Here we report calculated shear modulus and density for 13 crystals that contain tin. All values come from MACE-MPA-0 calculations run in MACE 0.3.16.

| crystal | structure | shear modulus (GPa) | density (g/cm³) |
|---|---|---|---|
| AgPd2Sn | Pmm2 | 22.1 | 10.5 |
| SiGeSn6O16 | Pmmm | 90.5 | 6.4 |
| Si3SnC2 | Cmc2_1 | 50.2 | 4.3 |
| MnPtSn | P4_2/mmc | 32.3 | 9.9 |
| Cs2SnI6 | Fm-3m | 3.3 | 4.4 |
| SrSn2Pb | P4/mmm | 18.4 | 7.3 |
| NaLaSn2O6 | C2/m | 27.2 | 4.6 |
| Cu3Sn | Pmmn | 35.5 | 8.9 |
| Cd2SnO4 | Imma | 39.4 | 6.6 |
| Sr4TiSnO8 | C2/m | 60.1 | 5.2 |
| LiMgPdSn | F-43m | 33.0 | 6.2 |
| Sn2PbO4 | P4_2/mbc | 13.5 | 6.4 |
| MgSnO3 | cubic perovskite | 81.1 | 4.9 |

The shear modulus and the density do not appear to be related in any systematic way here.